# Crystals of space group P-3m1 that contain ruthenium: formation energy, volume per atom and density

Calculations with PBEsol, run in VASP, provide the formation energy, volume per atom and density of the 11 crystals of space group P-3m1 that contain ruthenium in the table below. The formula alone fixes the mean atomic mass, so this column does not depend on the calculations.

```
crystal,mean atomic mass (u),formation energy (eV/atom),volume per atom (Å³),density (g/cm³)
RuRe,143.64,-0.0325,14.0,17.09
Ru5Mo,100.22,0.0291,13.7,12.19
CoRu5,94.05,0.0530,12.9,12.13
Ba3CaRu2Se9,91.00,-0.9387,26.0,5.82
HfAl2Ru3,89.28,-0.7056,14.3,10.36
NiRu,79.88,0.1045,12.1,10.98
ZrAl2Ru3,74.73,-0.6541,14.5,8.58
HfRu2N3,70.44,-0.3527,10.0,11.74
TiAl2Ru3,67.51,-0.7202,13.5,8.30
Ba3SrRu2O9,56.38,-2.1522,14.2,6.61
Al3CoNiRu,49.94,-0.6558,12.1,6.87
```

When we move to crystals whose formation energy is higher, the density mostly becomes higher too. NiRu runs against this tendency: its formation energy is higher than that of RuRe (0.1045 eV/atom against -0.0325 eV/atom), yet its density is lower (10.98 g/cm³ against 17.09 g/cm³). Of all entries, RuRe has the highest density, at 17.09 g/cm³, and Ba3CaRu2Se9 the lowest density, at 5.82 g/cm³. In the series TiAl2Ru3 8.30 g/cm³, ZrAl2Ru3 8.58 g/cm³, HfAl2Ru3 10.36 g/cm³, only one element changes, moving down its group, and the density increases at every step.